This table records the transverse speed of sound, longitudinal speed of sound, maximum zone-centre phonon frequency without LO shift and elastic constant C11 obtained for 10 elemental crystals. All values were calculated with MEAM in LAMMPS.

| crystal | transverse speed of sound (km/s) | longitudinal speed of sound (km/s) | max. phonon at Γ, no LO shift (cm⁻¹) | C11 (GPa) |
|---|---|---|---|---|
| C (diamond) | 9.06 | 15.33 | 739.9 | 641.58 |
| Si (diamond) | 5.27 | 8.92 | 514.3 | 163.49 |
| Al (hcp) | 3.46 | 6.71 | 295.8 | 129.45 |
| Li (hcp) | 3.13 | 6.20 | 252.3 | 20.75 |
| Li (R-3m) | 3.16 | 6.18 | 227.3 | 21.15 |
| Co (Fd-3m) | 3.22 | 5.93 | 424.4 | 280.65 |
| Pd (Fd-3m) | 2.78 | 4.98 | 347.1 | 259.03 |
| Pd (hcp) | 2.10 | 4.70 | 190.6 | 283.37 |
| Pd (P6_3/mmc) | 2.08 | 4.69 | 194.1 | 276.99 |
| Y (hcp) | 2.28 | 4.13 | 138.8 | 77.99 |

Of all entries, the maximum zone-centre phonon frequency without LO shift of C was highest (739.9 cm⁻¹), and that of Y was lowest (138.8 cm⁻¹). Crystals with a higher transverse speed of sound mostly had a higher maximum zone-centre phonon frequency without LO shift as well. Against this tendency, the maximum zone-centre phonon frequency without LO shift of Li (R-3m) (227.3 cm⁻¹) was lower than that of Pd (Fd-3m) (347.1 cm⁻¹), even though its transverse speed of sound was higher (3.16 km/s against 2.78 km/s).